### Calculated values for crystals that contain lead: density, minimum optical phonon frequency and maximum zone-centre phonon frequency without LO shift

For 9 crystals that contain lead, the density, minimum optical phonon frequency and maximum zone-centre phonon frequency without LO shift were computed with MACE 0.3.16 using MACE-MPA-0+D3(BJ). The values are collected in the table below. Unlike the other columns, the mean atomic mass requires no calculation, since it is fixed by the formula.

| crystal | structure | density (g/cm³) | min. optical phonon at Γ (cm⁻¹) | max. phonon at Γ, no LO shift (cm⁻¹) | mean atomic mass (u) |
|---|---|---|---|---|---|
| SiGe2PbO8 | P3m1 | 3.06 | -169.8 | 1089.3 | 42 |
| Na2ZnPbO4 | C222_1 | 5.01 | 40.1 | 585.6 | 48 |
| MnPbI2Cl2 | P2/m | 5.02 | 47.5 | 198.8 | 98 |
| GePbP2 | R3m | 5.44 | -25.4 | 386.0 | 85 |
| GePbAsP | R3m | 5.55 | 12.6 | 361.7 | 96 |
| Nb2PbAs2O9 | I4/mmm | 6.24 | -251.9 | 886.7 | 49 |
| Si3Pb3N8 | Pm | 7.06 | 34.6 | 875.0 | 58 |
| CaHf2PbO6 | P4/mmm | 8.38 | -192.3 | 834.3 | 70 |
| Ti2SnPb3O9 | Cmmm | 8.49 | -152.7 | 790.7 | 65 |

The minimum optical phonon frequency ranges from -251.9 cm⁻¹ for Nb2PbAs2O9 to 47.5 cm⁻¹ for MnPbI2Cl2. A higher maximum zone-centre phonon frequency without LO shift generally goes along with a lower minimum optical phonon frequency in this table. A comparison of Na2ZnPbO4 with GePbAsP runs the other way. With 585.6 cm⁻¹ against 361.7 cm⁻¹, the maximum zone-centre phonon frequency without LO shift of Na2ZnPbO4 is higher, while its minimum optical phonon frequency, 40.1 cm⁻¹ against 12.6 cm⁻¹, is higher. A further exception is provided by Si3Pb3N8 and GePbP2. Although Si3Pb3N8 has the higher maximum zone-centre phonon frequency without LO shift (875.0 cm⁻¹ against 386.0 cm⁻¹), its minimum optical phonon frequency is higher than that of GePbP2 (34.6 cm⁻¹ against -25.4 cm⁻¹). Despite an almost equal maximum zone-centre phonon frequency without LO shift, 886.7 cm⁻¹ for Nb2PbAs2O9 and 875.0 cm⁻¹ for Si3Pb3N8, the two crystals show a distinctly different minimum optical phonon frequency: -251.9 cm⁻¹ and 34.6 cm⁻¹, respectively.

When a phonon frequency in the table is negative, it stands for an imaginary frequency. The structure in question is then not stable in this form. Calculations of this kind do not show whether all of these crystals can be made. Some of them exist only on paper.